Crystals of space group Cmm2: formation energies

Below are 6 crystals of space group Cmm2. The columns give their formation energies. These values come from r2SCAN calculations in GPAW. The mean atomic mass is not a calculated result. It follows from the formula.

<table>
<tr><th>crystal</th><th>formation energy (eV/atom)</th><th>mean atomic mass (u)</th></tr>
<tr><td>Hf2TiNbO8</td><td>-3.37</td><td>52.15</td></tr>
<tr><td>TaNbW2O8</td><td>-2.43</td><td>64.13</td></tr>
<tr><td>Ta3Ge2PbC2</td><td>0.42</td><td>114.92</td></tr>
<tr><td>Zr2Ta5NbSi4</td><td>-0.65</td><td>107.70</td></tr>
<tr><td>Hf2TiNbSe8</td><td>-1.17</td><td>94.13</td></tr>
<tr><td>Hf2TiNbS8</td><td>-1.46</td><td>62.85</td></tr>
</table>

Crystals with a higher formation energy mostly have a higher mean atomic mass as well. This is a tendency, not a strict rule. Compare Hf2TiNbS8 with TaNbW2O8. The formation energy is higher for Hf2TiNbS8, at -1.46 eV/atom against -2.43 eV/atom. The mean atomic mass of Hf2TiNbS8, 62.85 u, is nevertheless lower than that of TaNbW2O8, 64.13 u. The formation energy ranges from -3.37 eV/atom to 0.42 eV/atom. The low end is Hf2TiNbO8. The high end is Ta3Ge2PbC2. Split the table by whether the crystals contain tantalum. The 3 that do have a mean formation energy of -0.89 eV/atom. The rest have -2.00 eV/atom. Only one element differs along Hf2TiNbO8 -3.37 eV/atom, Hf2TiNbS8 -1.46 eV/atom, Hf2TiNbSe8 -1.17 eV/atom. It moves down the periodic table within its group. The formation energy goes up each time.